For 6 point defects in crystals that contain oxygen, the gap between filled and empty levels and maximum atomic spin moment were calculated with LDA, using SIESTA 5.4.2, and are listed in the table. Structural relaxation was done beforehand, with rev-vdW-DF2.

| crystal | crystal structure | defect | gap between filled and empty levels (eV) | max. spin moment of an atom (μB) |
|---|---|---|---|---|
| WO2 | P6_3/mmc | W interstitial, cell of 25 atoms | 0.000 | 0.00 |
| MgSnO3 | R3m | Al-doped, +2% biaxial strain in the (0001) plane, cell of 35 atoms | 0.000 | 0.18 |
| BiIO | P4/nmm | Ge-doped, cell of 24 atoms | 0.151 | 0.38 |
| ZnPb2O3 | P4mm | 25% In | 0.000 | 0.43 |
| MoO3 | P2_1/m | 4.17% N | 0.258 | 0.63 |
| NiPO3 | C2/m | O vacancy (site 2 of 2), cell of 29 atoms | 0.159 | 1.50 |

Crystals with a larger maximum atomic spin moment tend to have a larger gap between filled and empty levels as well. For ZnPb2O3 with 25% In and Ge-doped BiIO, the relation is reversed. The maximum atomic spin moment of ZnPb2O3 with 25% In is larger (0.43 μB against 0.38 μB), but its gap between filled and empty levels is smaller (0.000 eV against 0.151 eV).